For 14 crystals of space group P-3, the band gaps on the k-point mesh were calculated with r2SCAN in VASP, and the results are collected below. The calculations use crystal structures that had already been relaxed with another method, PBE+U. Zero stands for any gap under 0.1 eV. The column with the mean atomic mass comes from the formula of each crystal, not from the calculations.

| crystal | mean atomic mass (u) | gap on the k-point mesh (eV) |
|---|---|---|
| Fe2Ag14O9 | 71 | 0.2 |
| RbNiRe2O8 | 54 | 0.0 |
| NaV6Au2O12 | 44 | 0.0 |
| Li2Mn6HgO12 | 35 | 0.0 |
| Li2V6TlO12 | 34 | 0.0 |
| K14Co2O9 | 32 | 0.4 |
| NaV6Cu2O12 | 31 | 0.0 |
| CaNi2P2O8 | 27 | 2.4 |
| Li3Mn2AgF12 | 26 | 1.4 |
| Na4Ti3Mn2O12 | 26 | 2.0 |
| Li4Cr5O12 | 23 | 0.0 |
| Na12Li2Mn2O9 | 22 | 0.9 |
| NaLi3Mn2F12 | 21 | 3.3 |
| Li14Mn2O9 | 14 | 2.6 |

On the whole, the band gap on the k-point mesh is smaller where the mean atomic mass is higher, although the rule is not strict. One exception is K14Co2O9, which has a higher mean atomic mass than Li4Cr5O12 (32 u against 23 u) but a larger band gap on the k-point mesh (0.4 eV against 0.0 eV). Averaged over the 6 crystals that contain manganese, the band gap on the k-point mesh comes to 1.7 eV. For the remaining crystals the mean is 0.4 eV.

These results say nothing about whether every crystal listed can be synthesised, and some are known only as computed structures.